## Comparison of crystals of space group C2/m by volume per atom and bulk modulus

Below are 12 crystals of space group C2/m with their volume per atom and bulk modulus, each calculated in UPET using PET-OMAD-S.

```
crystal       volume per atom (Å³)  bulk modulus (GPa)
SnPb5Se2S4                  26.236                52.0
Sr3Zn6Sb2As4                23.286                54.2
MgSnC2N4                    13.172                79.0
ZrHf4C5                     12.344               223.4
TaAl6W                      15.173               136.6
Nb4W2C3                     13.269               227.1
Al3Cu                       14.708                91.1
Ta4MoC5                     10.812               301.1
Tl2PbSe3                    27.034                45.9
Al5Tl2                      20.682                46.7
Cs3I2Br                     43.159                12.9
HfTi2V3N6                    9.234               276.0
```

The volume per atom ranges from 9.234 Å³ for HfTi2V3N6 to 43.159 Å³ for Cs3I2Br. Crystals with a larger volume per atom tend to have a lower bulk modulus. Compare TaAl6W with MgSnC2N4: the volume per atom of TaAl6W is larger at 15.173 Å³ (against 13.172 Å³), but its bulk modulus of 136.6 GPa is higher than the 79.0 GPa of MgSnC2N4. The mean volume per atom is 12.399 Å³ for the 4 crystals that contain carbon and 22.439 Å³ for all others.